## Band gap and formation energy of crystals that contain gallium

For 9 crystals that contain gallium, the table gives the band gap and formation energy. These values come from calculations with PBEsol, carried out in Quantum ESPRESSO.

| crystal | structure | band gap (eV) | formation energy (eV/atom) |
|---|---|---|---|
| GaIn5Sb3As3 | Pm | 0.0 | -0.116 |
| Ga2InN3 | P2_1/m | 0.0 | -0.069 |
| SrGaCuP2 | I-4m2 | 0.0 | -0.579 |
| AlGa2In2As5 | Imm2 | 0.2 | -0.272 |
| Ga3InAs2P2 | Pm | 0.4 | -0.284 |
| ZnGa2Se4 | Aem2 | 1.2 | -0.604 |
| Zr2GaTlO6 | Amm2 | 1.8 | -2.396 |
| ScAl2GaInN5 | Cm | 2.1 | -1.016 |
| Sc2Ga2SiO8 | C2/m | 3.2 | -2.744 |

There is an inverse tendency here: a larger band gap usually comes with a lower formation energy. The tendency does not always hold. For AlGa2In2As5 the band gap is 0.2 eV, for SrGaCuP2 it is 0.0 eV. The formation energy of AlGa2In2As5 is -0.272 eV/atom, which is higher than the -0.579 eV/atom of SrGaCuP2. If we separate out the 3 crystals that contain arsenic, their mean band gap is 0.2 eV, against 1.4 eV for the rest.